Calculated Poisson's ratio and mean nearest-neighbour distance of crystals of space group P-4m2

The table lists the Poisson's ratio and mean nearest-neighbour distance of 11 crystals of space group P-4m2, calculated with PBEsol in VASP 6.6.1.

| crystal | Poisson's ratio | mean nearest-neighbour distance (Å) |
|---|---|---|
| Zr2GaSb3 | 0.216 | 2.892 |
| Li2Mg2BiAs | 0.213 | 2.749 |
| In2BiP | 0.333 | 2.671 |
| Hg4TeS3 | 0.389 | 2.594 |
| LiIn3As2Se2 | 0.302 | 2.585 |
| Al3InSb2As2 | 0.278 | 2.575 |
| Ti2NiPtGe2 | 0.299 | 2.466 |
| GaInP2 | 0.271 | 2.417 |
| Zn3CdO4 | 0.394 | 2.004 |
| Co2BrN | 0.401 | 1.959 |
| Co2NF | 0.427 | 1.837 |

Of all entries, Zr2GaSb3 has the largest mean nearest-neighbour distance, at 2.892 Å, and Co2NF the smallest mean nearest-neighbour distance, at 1.837 Å. Crystals with a larger mean nearest-neighbour distance tend to have a lower Poisson's ratio. The trend does not hold for In2BiP and GaInP2, among others: In2BiP has the larger mean nearest-neighbour distance of the two (2.671 Å against 2.417 Å) but a higher Poisson's ratio (0.333 against 0.271).